Overview of mean nearest-neighbour distance and work function for films that contain tin

The table below lists the mean nearest-neighbour distance and work function of 7 films that contain tin, all calculated with PBEsol in VASP.

| crystal | crystal structure | film | mean nearest-neighbour distance (Å) | work function (eV) |
|---|---|---|---|---|
| Mg2SiSnN4(100) | I-4 | 7.1 Å | 1.855 | 5.4 |
| ZnSnAs2(110) | I-42d | 6.2 Å | 2.485 | 4.9 |
| InPtSn(010) | Pmmn | 9.1 Å | 2.715 | 4.5 |
| RuSn2(101) | I4/mcm | 6.4 Å | 2.672 | 4.5 |
| InNiAuSn(11-20) | P3m1 | 8.3 Å | 2.559 | 4.5 |
| AlAuSn2(11-20) | P-3m1 | 4.5 Å | 2.660 | 4.4 |
| InPdSn(010) | – | 7 Å, Sn at the surface | 2.819 | 4.3 |

In terms of work function, InPdSn(010) sits at the low end with 4.3 eV and Mg2SiSnN4(100) at the high end with 5.4 eV. There is a rough trend that the work function is smaller where the mean nearest-neighbour distance is larger. InPtSn(010) and AlAuSn2(11-20) do not follow this. The mean nearest-neighbour distance of InPtSn(010) is larger (2.715 Å versus 2.660 Å), but its work function of 4.5 eV is larger than the 4.4 eV of AlAuSn2(11-20). If we split the table, the 3 crystals that contain indium average 4.4 eV in work function, and the remaining ones 4.8 eV.